### Calculated minimum direct gap, density and mean nearest-neighbour distance of crystals of space group Cmcm

Listed here are 13 crystals of space group Cmcm together with their minimum direct gap, density and mean nearest-neighbour distance, which were computed with PBE using Quantum ESPRESSO 7.5. The mean atomic mass listed in the table is not a result of the calculations but follows directly from the chemical formula.

| crystal | minimum direct gap (eV) | mean atomic mass (u) | density (g/cm³) | mean nearest-neighbour distance (Å) |
|---|---|---|---|---|
| Al2SiO5 | 5.5 | 20.26 | 3.531 | 1.7950 |
| Si | 0.6 | 28.09 | 2.121 | 2.3529 |
| MgGe2O5 | 2.4 | 31.20 | 4.690 | 1.8857 |
| NaNbO3 | 1.8 | 32.78 | 4.476 | 2.0968 |
| LiZrCuS3 | 0.5 | 42.98 | 3.892 | 2.4107 |
| KTaO3 | 4.2 | 53.61 | 4.361 | 2.0363 |
| CdSn2O5 | 0.6 | 53.73 | 6.094 | 2.0768 |
| CaBi2O4 | 1.4 | 74.58 | 7.768 | 2.3649 |
| ZrTlCuS3 | 0.7 | 75.89 | 5.725 | 2.5109 |
| SrCuBiS3 | 1.5 | 76.05 | 5.488 | 2.5698 |
| SrBiBrO2 | 3.4 | 81.70 | 6.148 | 2.5228 |
| BaCdSeO | 1.0 | 86.18 | 5.977 | 2.5045 |
| PbBiClO2 | 2.2 | 96.73 | 7.849 | 2.5078 |

Of all the crystals in the table, SrCuBiS3 shows the largest mean nearest-neighbour distance (2.5698 Å) and Al2SiO5 the smallest (1.7950 Å). In general, a larger mean nearest-neighbour distance goes along with a higher mean atomic mass in this set. The tendency does not hold for every pair. Si has the larger mean nearest-neighbour distance (2.3529 Å against 2.0363 Å for KTaO3), yet its mean atomic mass of 28.09 u is lower than that of KTaO3, at 53.61 u. The comparison of SrCuBiS3 with PbBiClO2 yields an exception too, because the mean nearest-neighbour distance of SrCuBiS3 is larger (2.5698 Å against 2.5078 Å) and yet its mean atomic mass is lower, 76.05 u as opposed to 96.73 u for PbBiClO2. Similar mean nearest-neighbour distances, 2.3529 Å for Si and 2.3649 Å for CaBi2O4, go here with distinctly different mean atomic masses, 28.09 u and 74.58 u.